For 16 crystals that contain antimony, this entry gives density of states near the Fermi level and mean nearest-neighbour distance as obtained from LDA calculations in VASP.

| crystal | DOS within 0.2 eV of the Fermi level (states/eV per atom) | mean nearest-neighbour distance (Å) |
|---|---|---|
| CeZnSbO (P4/nmm) | 1.560 | 2.5066 |
| BaMn2BiSb (P3m1) | 0.498 | 2.7343 |
| Ba2SbAsS6 (Fm-3m) | 0.451 | 2.6254 |
| NiAuSnSb (P3m1) | 0.410 | 2.6096 |
| InB2Sb2As (I-4m2) | 0.365 | 2.3237 |
| GaSbP2 (P3m1) | 0.362 | 2.4346 |
| CuSnSb2 (R3m) | 0.359 | 2.5815 |
| LaPd2Sb2 (P4/nmm) | 0.355 | 2.7580 |
| Ga4Sb3N (Amm2) | 0.279 | 2.2823 |
| Al3Sb2As5 (R3m) | 0.273 | 2.5212 |
| Ba2ScSbS6 (Fm-3m) | 0.260 | 2.6562 |
| GaSb2AsP2 (P3m1) | 0.256 | 2.4935 |
| GaB2SbN2 (P3m1) | 0.157 | 1.6742 |
| Al2InBSb4 (R3m) | 0.068 | 2.5267 |
| Al3BSb4 (R3m) | 0.029 | 2.5051 |
| GaInSb2 (R3m) | 0.026 | 2.6700 |

Across these crystals, densities of states near the Fermi level and mean nearest-neighbour distances vary without evident connection. Of the crystals listed, LaPd2Sb2 has the largest mean nearest-neighbour distance, 2.7580 Å, and GaB2SbN2 the smallest, 1.6742 Å.